## Calculated maximum atomic spin moment and Fermi velocity for crystals that contain iron

The maximum atomic spin moment and Fermi velocity in the following table were computed in FLEUR with LDA, for 7 crystals that contain iron. The crystal structures were relaxed beforehand with a different method, r2SCAN.

```
crystal   structure  max. spin moment of an atom (μB)  mean Fermi velocity (×10⁵ m/s)
TiAlFe2     Heusler                              0.52                            2.11
GaFe      CsCl type                              0.73                            2.54
FeCo3    Cu3Au type                              2.43                            2.58
Fe3Pt    Cu3Au type                              2.60                            2.89
Fe2NiPt        Pmmm                              2.65                            3.59
FeNiPt2        P3m1                              2.73                            3.49
FePd3    Cu3Au type                              3.25                            2.61
```

As a rule, a larger maximum atomic spin moment goes with a higher Fermi velocity in this table, with some exceptions. Compare FePd3 and Fe2NiPt: the maximum atomic spin moment is larger for FePd3 (3.25 μB, against 2.65 μB), but the Fermi velocity is lower (2.61 ×10⁵ m/s, against 3.59 ×10⁵ m/s). Taking the 3 crystals that contain platinum on their own, their maximum atomic spin moment averages 2.66 μB, against 1.73 μB for the rest. Fe3Pt and Fe2NiPt have nearly the same maximum atomic spin moment (2.60 μB and 2.65 μB), but clearly different Fermi velocities: 2.89 ×10⁵ m/s against 3.59 ×10⁵ m/s.